I ran optB88-vdW calculations in CP2K 2026.2 for 13 crystals of three elements, and the table below gives the density of states near the Fermi level, density and mean nearest-neighbour distance that came out of them.

| crystal | structure | DOS within 0.2 eV of the Fermi level (states/eV per atom) | density (g/cm³) | mean nearest-neighbour distance (Å) |
|---|---|---|---|---|
| CdSnS2 | P4/mmm | 0.2 | 5.2 | 2.8597 |
| PdRuGe2 | Pmc2_1 | 0.2 | 9.0 | 2.5098 |
| Pd2SiGe | Pmma | 0.2 | 8.2 | 2.5601 |
| TaNbN2 | P-3m1 | 0.3 | 11.4 | 2.2272 |
| WSnSe4 | P3m1 | 0.3 | 6.9 | 2.6642 |
| TiTaAl6 | C2/m | 0.3 | 5.1 | 2.7134 |
| Fe3NiP4 | Pm | 0.4 | 6.2 | 2.2184 |
| WSiC2 | R3m | 0.4 | 8.3 | 1.9377 |
| LaBC | I4mm | 0.5 | 4.7 | 1.8016 |
| YPt2Sn | Heusler | 0.5 | 12.3 | 2.9737 |
| TaPtTe4 | P2/m | 0.6 | 8.4 | 2.7830 |
| WSnTe4 | P3m1 | 0.7 | 7.2 | 2.8978 |
| W2SiGe | Cmmm | 0.7 | 12.6 | 2.5645 |

I looked for a link between the mean nearest-neighbour distance and the density of states near the Fermi level, but within this table there is none that stands out. Of all the crystals in the table, YPt2Sn has the largest mean nearest-neighbour distance, at 2.9737 Å, while LaBC has the smallest, at 1.8016 Å.